Films with (11-20) faces: ionisation energy, electron affinity and surface energy

Calculated with PBEsol in GPAW 26.7.0 with local orbitals, the ionisation energy, electron affinity and surface energy of 20 films with (11-20) faces are listed here.

```
crystal            crystal structure    film  ionisation energy (eV)  electron affinity (eV)  surface energy (J/m²)
LiCuBrCl(11-20)                 P3m1   3.9 Å                    4.35                    2.06                   0.25
ScAlO3(11-20)                    R3c   5.1 Å                    6.56                    3.03                   1.63
AlCuO2(11-20)               P6_3/mmc   7.1 Å                    4.65                    3.10                   1.71
GaInBiAs(11-20)                  R3m   4.4 Å                    4.61                    3.49                   0.41
Sn2SeS(11-20)                   R-3m   4.1 Å                    4.74                    3.52                   0.30
Zn2AsI(11-20)                   P3m1   8.3 Å                    5.18                    3.60                   0.33
InAlSb2(11-20)                  P3m1   8.9 Å                    4.81                    3.77                   0.47
ZnCdTeSe(11-20)                 P3m1   8.5 Å                    5.48                    3.85                   0.22
GaAlAs2(11-20)                  P3m1   8.0 Å                    5.30                    3.86                   0.69
GaAgTeSe(11-20)                 P3m1   3.8 Å                    5.58                    3.86                   0.02
AlGaSbAs(11-20)                  R3m   8.3 Å                    4.82                    4.01                   0.64
GeS(11-20)                       R3m  16.9 Å                    4.63                    4.03                   0.49
AlGaBSb3(11-20)                 P3m1   8.3 Å                    4.60                    4.10                   0.52
Cd2HgTe2Se(11-20)               P3m1   9.0 Å                    5.24                    4.13                   0.29
ZnHgS2(11-20)                   P3m1   5.9 Å                    6.03                    4.18                   0.38
GeTe(11-20)                      R3m   6.2 Å                    4.77                    4.22                   0.55
InAuTe2(11-20)                  P3m1   6.8 Å                    4.95                    4.29                   0.20
Si2Ge3C(11-20)                  P3m1   9.3 Å                    4.52                    4.47                   0.94
AlInBiP(11-20)                   R3m   6.5 Å                    4.65                    4.54                   0.57
AsP(11-20)                       R3m   5.4 Å                    4.97                    4.69                   0.79
```

The table shows no clear tendency connecting surface energy with ionisation energy. Ionisation energy ranges from 4.35 eV for LiCuBrCl(11-20) to 6.56 eV for ScAlO3(11-20). Split by whether they contain zinc, the crystals give mean ionisation energies of 5.56 eV for the 3 that do and 4.93 eV for the others.